Here are 15 point defects in crystals that contain gold with their change in volume per atom and density of states near the Fermi level. The values were calculated with PBEsol, using Quantum ESPRESSO.

| crystal | crystal structure | defect | change in volume (%) | DOS within 0.4 eV of the Fermi level (states/eV per atom) |
|---|---|---|---|---|
| V3Au | Pm-3n | Ni-doped, cell of 32 atoms | −1.386 | 1.4 |
| Mn2Co3Au3 | P-4m2 | 8.33% Ni | 0.021 | 0.8 |
| TiAu2 | I4/mmm | 11.1% Zr, −0.8% biaxial strain in the (001) plane | 0.824 | 0.6 |
| InAuO2 | R-3m | 25% N | −0.196 | 0.5 |
| Al4CuAu | Cmme | 12.5% Cd | 2.886 | 0.4 |
| Au3Sn2Sb4 | P-3m1 | 25% Ga | −4.268 | 0.4 |
| CuAu2Sn3 | P6_3/mcm | 25% Ag | 1.724 | 0.4 |
| RbIn6Au4 | P-6m2 | 12.5% Cu | −1.503 | 0.3 |
| In2Au | antifluorite | Hg-doped, cell of 24 atoms | 1.727 | 0.3 |
| AuSn | NiAs type | 25% Al | −5.144 | 0.3 |
| Al2Au | antifluorite | Pt-doped, cell of 24 atoms | −0.613 | 0.3 |
| CuAu | P4/mmm | 6.25% Ag | 1.265 | 0.3 |
| Li2CdAu | Heusler | 12.5% Hg | 0.999 | 0.3 |
| MgAu2 | I4/mmm | 20% Zn | −1.321 | 0.3 |
| Ag5Au | P-3m1 | Cd-doped, cell of 24 atoms | 0.647 | 0.3 |

In this table the change in volume per atom and the density of states near the Fermi level show no clear relation to each other. Of the crystals in the table, Al4CuAu with 12.5% Cd has the largest change in volume per atom (2.886 %) and AuSn with 25% Al the smallest change in volume per atom (−5.144 %). Averaged over the 3 crystals that contain tin, the change in volume per atom is −2.563 %. For the remaining crystals the mean is 0.279 %.